**Calculated distance to the site's neighbours and substitution energy of silicon-doped crystals**

These are calculated values, not measured ones: distance to the site's neighbours and substitution energy for 8 silicon-doped crystals, computed with r2SCAN+D3(BJ) using the unnamed plane-wave code.

```
crystal	crystal structure	defect	mean distance to neighbours (Å)	substitution energy (eV)
ZnGeAs2	I-42d	Si-doped, cell of 40 atoms	2.3624	-0.209
GaAgBrN	R3m	Si-doped, cell of 28 atoms	1.7772	-0.067
GaB5As6	Cm	Si-doped, cell of 36 atoms	2.0369	0.335
GaInAs2	R3m	Si-doped, cell of 28 atoms	2.4284	1.631
AlGa3P4	P-4m2	Si-doped, cell of 32 atoms	2.3839	2.064
AlP	NiAs type	Si-doped, cell of 48 atoms	2.5530	2.163
ZnS	P6_3mc	Si-doped, cell of 48 atoms	2.3950	4.985
YN	rock salt	Si-doped, cell of 54 atoms	2.6297	6.574
```

Si-doped ZnGeAs2 sits at the low end with a substitution energy of −0.209 eV, and Si-doped YN at the high end with 6.574 eV. There is a tendency for the substitution energy to be higher where the distance to the site's neighbours is larger.

An exception to this is Si-doped ZnGeAs2 compared with Si-doped GaAgBrN. Its distance to the site's neighbours is larger (2.3624 Å against 1.7772 Å), and still its substitution energy (−0.209 eV) is lower than that of Si-doped GaAgBrN (−0.067 eV). A close match in distance to the site's neighbours does not mean a close substitution energy. Si-doped ZnGeAs2 and Si-doped ZnS have 2.3624 Å and 2.3950 Å, but −0.209 eV and 4.985 eV. The mean substitution energy is 0.586 eV among the 3 crystals that contain arsenic and 3.144 eV among the others. Only neutral defects are considered, with the pure elements as the source and sink of atoms.